The table below lists the minimum direct gap, mean nearest-neighbour distance and ionisation energy of 9 films with (001) faces, calculated with r2SCAN in the unnamed plane-wave code.

| crystal | crystal structure | film | minimum direct gap (eV) | mean nearest-neighbour distance (Å) | ionisation energy (eV) |
|---|---|---|---|---|---|
| Bi2SO2(001) | Pnnm | 9.5 Å | 0.9 | 2.278 | 4.87 |
| ZnGeO3(001) | Pnma | 7.5 Å | 2.0 | 1.894 | 7.31 |
| ZrO2(001) | Pnma | 4.8 Å | 3.9 | 2.001 | 6.16 |
| ZrHfO4(001) | P-42_1m | 19.3 Å | 4.1 | 2.031 | 5.80 |
| LaYO3(001) | C2/m | 11.4 Å | 4.0 | 2.279 | 5.21 |
| ThGeO4(001) | I4_1/a | 8.6 Å | 4.5 | 1.862 | 7.03 |
| WPbO4(001) | I4_1/a | 6.0 Å | 4.1 | 1.903 | 7.55 |
| In2WO6(001) | P4_2/mnm | 14.5 Å | 1.9 | 1.964 | 5.00 |
| HfTiO4(001) | P2/c | 7.7 Å | 2.7 | 1.937 | 6.30 |

The ionisation energy ranges from 4.87 eV for Bi2SO2(001) up to 7.55 eV for WPbO4(001). As a rule, the ionisation energy goes down as the mean nearest-neighbour distance goes up, though not in every case. It does not hold for ZrHfO4(001) and In2WO6(001). Here the crystal with the larger mean nearest-neighbour distance, ZrHfO4(001) (2.031 Å against 1.964 Å), is also the one whose ionisation energy is higher (5.80 eV against 5.00 eV).